The table below lists density and volume per atom for 10 crystals of space group P-3m1. All values were calculated with PBE in the unnamed plane-wave code.

| crystal | density (g/cm³) | volume per atom (Å³) |
|---|---|---|
| Gd3O5 | 7.52 | 15.2 |
| La2Hf2O | 9.00 | 24.0 |
| Ta2W | 16.82 | 18.0 |
| Sc2Al3As3 | 4.07 | 20.2 |
| Na4AlO | 1.48 | 25.2 |
| Sc2As3Se3 | 4.15 | 27.6 |
| BeC2 | 2.80 | 6.5 |
| Si3Bi2TeSe2 | 6.01 | 27.2 |
| Sn3Br2 | 3.88 | 44.1 |
| Si2Ge3 | 5.18 | 17.6 |

In this set, the volume per atom spans 6.5 Å³ (BeC2) to 44.1 Å³ (Sn3Br2). Across these crystals, the density gives little guide to the volume per atom. The density follows from the mean atomic mass in u divided by the volume per atom in Å³, times 1.6605 for g/cm³.